Maximum atomic spin moments calculated for crystals that contain sulfur

For 12 crystals that contain sulfur, the maximum atomic spin moments were obtained from r2SCAN calculations carried out in VASP, and the results are compiled below. Structural relaxation was performed separately, using PBEsol, before the properties were computed. Mean atomic masses were obtained from the formulae rather than from the calculations.

| crystal | structure | mean atomic mass (u) | max. spin moment of an atom (μB) |
|---|---|---|---|
| Ce2CuS4 | I4/mmm | 67 | 0.83 |
| Ce2SO2 | P-3m1 | 69 | 0.89 |
| CoS2 | Pa-3 | 41 | 0.94 |
| Ba2VGeS6 | P-3m1 | 59 | 1.09 |
| MnS2 | Pa-3 | 40 | 1.18 |
| LiPrSO | P4/nmm | 49 | 1.84 |
| KVS2 | R3m | 39 | 1.88 |
| CrS2 | Pa-3 | 39 | 2.67 |
| Nd2CuS4 | I4/mmm | 69 | 2.75 |
| KCrAs2S7 | C2 | 42 | 2.88 |
| Cr2CuTe2S2 | Cm | 70 | 3.06 |
| VMnS2O2 | Pm | 34 | 3.40 |

- A clear connection between mean atomic mass and maximum atomic spin moment cannot be established from these data.
- For the 3 crystals that contain chromium, the maximum atomic spin moment averages 2.87 μB, against 1.64 μB for all other entries.
- The maximum atomic spin moments range from 0.83 μB for Ce2CuS4 to 3.40 μB for VMnS2O2.